Results for crystals of space group R-3m that contain copper: elastic constant C33, shear modulus, minimum optical phonon frequency and transverse speed of sound

The table below lists the elastic constant C33, shear modulus, minimum optical phonon frequency and transverse speed of sound of 7 crystals of space group R-3m that contain copper, calculated with PET-MAD-S 1.6 in UPET 0.3.1.

| crystal | C33 (GPa) | shear modulus (GPa) | min. optical phonon at Γ (cm⁻¹) | transverse speed of sound (km/s) |
|---|---|---|---|---|
| InCuSn | 84.1 | 20.52 | 55.53 | 1.64 |
| InCuTe2 | 99.5 | 18.90 | 40.00 | 1.61 |
| CuAgSn | 120.2 | 21.96 | 35.26 | 1.62 |
| Y4Zn2CuIr | 128.8 | 35.31 | 68.34 | 2.21 |
| CuAuSn | 130.7 | 18.16 | 32.88 | 1.29 |
| Zn2Cu3 | 178.0 | 22.54 | 48.84 | 1.62 |
| ZnCu6 | 232.2 | 49.93 | 47.82 | 2.36 |

The minimum optical phonon frequency was highest for Y4Zn2CuIr (68.34 cm⁻¹) and lowest for CuAuSn (32.88 cm⁻¹). There was a general trend in the table for the transverse speed of sound to be higher when the minimum optical phonon frequency was higher. InCuSn and ZnCu6 went against the tendency. The minimum optical phonon frequency was higher for InCuSn (55.53 cm⁻¹) than for ZnCu6 (47.82 cm⁻¹), while the transverse speed of sound of InCuSn (1.64 km/s) was lower than that of ZnCu6 (2.36 km/s). For the 3 crystals that contain zinc, the mean minimum optical phonon frequency came to 55.00 cm⁻¹, compared with 40.92 cm⁻¹ for the others.